### Shear modulus and elastic constant C44 across a set of crystals that contain oxygen

The table lists shear modulus and elastic constant C44 for 9 crystals that contain oxygen, all calculated with PBEsol in the unnamed plane-wave code.

| crystal | shear modulus (GPa) | C44 (GPa) |
|---|---|---|
| MgCd2O3 (P3m1) | 20.76 | 19.1 |
| TaAgO3 (cubic perovskite) | 91.64 | 57.9 |
| Ba3InO (Pm-3m) | 17.52 | 19.0 |
| IrO2 (rutile) | 104.77 | 112.2 |
| LiTaO3 (cubic perovskite) | 108.59 | 69.6 |
| InAgO2 (R-3m) | 31.71 | 11.5 |
| Ce2CuO4 (I4/mmm) | 66.21 | 40.5 |
| HfO2 (P4_2/nmc) | 69.64 | 24.3 |
| Ba2NbGaO6 (P4/mmm) | 99.21 | 104.6 |

The shear modulus and the elastic constant C44 tend to rise together: a crystal whose shear modulus is higher usually has a higher elastic constant C44. Against the trend, the elastic constant C44 of LiTaO3 (69.6 GPa) is lower than that of IrO2 (112.2 GPa), even though the shear modulus of LiTaO3 is higher, 108.59 GPa against 104.77 GPa. Looking at the elastic constant C44 alone, the range runs from 11.5 GPa for InAgO2 to 112.2 GPa for IrO2.